We use VASP 6.6.1 to calculate, with PBEsol, the density of states near the Fermi level and mean nearest-neighbour distance of 11 crystals that contain zirconium. The table collects the results.

```
crystal	DOS within 0.2 eV of the Fermi level (states/eV per atom)	mean nearest-neighbour distance (Å)
BaZrTe3 (P6_3/mmc)	0.410	3.065
YZrPt4 (F-43m)	0.606	2.807
Zr2TaWSi4 (Pmmm)	0.569	2.600
ZrTaSi4 (F222)	0.218	2.588
ZrTi2PtSi4 (Pm)	0.579	2.479
ZrTaCl6 (Fm-3m)	0.523	2.405
Zr3NbC4 (Pm-3m)	0.231	2.305
Zr3O (P6_322)	0.703	2.251
ZrHf4CN4 (Imm2)	0.281	2.245
Zr2Ta2CN (P3m1)	0.614	2.205
ZrTi3N4 (C2/m)	0.405	2.097
```

The mean nearest-neighbour distance does not follow the density of states near the Fermi level in any clear way across these crystals. A similar density of states near the Fermi level does not guarantee a similar mean nearest-neighbour distance: YZrPt4 and Zr2Ta2CN give 0.606 states/eV per atom and 0.614 states/eV per atom, but 2.807 Å and 2.205 Å. Zr3O has the highest density of states near the Fermi level in the table, 0.703 states/eV per atom, and ZrTaSi4 has the lowest density of states near the Fermi level, 0.218 states/eV per atom.